The entries in the table are the effective hole mass, band gap and effective electron mass of 7 single layers, computed with LDA in FLEUR. These calculations start from structures relaxed with PBE, not with the method used for the properties themselves.

```
crystal	hole mass (mₑ)	band gap (eV)	electron mass (mₑ)
HfSeS	0.20	0.738	0.4
MnBi2Te2Se2	0.24	0.369	0.9
SnSeS	0.35	0.826	0.3
La2MnTe2Se2	0.43	0.574	0.7
AuBr	0.51	1.986	1.8
WTeSe	0.53	1.337	0.4
AuCl	0.53	2.158	2.8
```

As a rule, though not always, a crystal with a larger band gap also has a larger effective hole mass. HfSeS and MnBi2Te2Se2 go against this trend. HfSeS has the larger band gap of the two (0.738 eV against 0.369 eV), yet its effective hole mass, 0.20 mₑ, is smaller than that of MnBi2Te2Se2, 0.24 mₑ.